# Calculated minimum direct gaps of crystals that contain platinum

The following table contains minimum direct gaps for 8 crystals that contain platinum. The values were calculated with VASP 6.6.1 at the r2SCAN level. The geometries used here had been relaxed with PBE. The mean atomic mass is not a result of the calculations but follows directly from the formula.

```
crystal      structure  minimum direct gap (eV)  mean atomic mass (u)
Zr2NiPtSn2         R3m                      1.2                   112
ZnPtF6             R-3                      2.4                    47
PtS           P4_2/mmc                      0.7                   114
CdPtF6             R-3                      2.5                    53
KNaPt4Se3S3         Cm                      1.2                    98
K2PtF6           P-3m1                      3.0                    43
ZnHgPt2F12         P-1                      2.2                    55
LiPtClO6          P312                      1.5                    37
```

The minimum direct gap ranges from 0.7 eV for PtS to 3.0 eV for K2PtF6. The minimum direct gap is mostly smaller where the mean atomic mass is higher. This tendency is not followed by CdPtF6 and LiPtClO6. Although CdPtF6 has the higher mean atomic mass (53 u against 37 u), its minimum direct gap is larger (2.5 eV against 1.5 eV). Averaged over the 4 crystals that contain fluorine, the minimum direct gap is 2.5 eV. For the other crystals the average is 1.1 eV.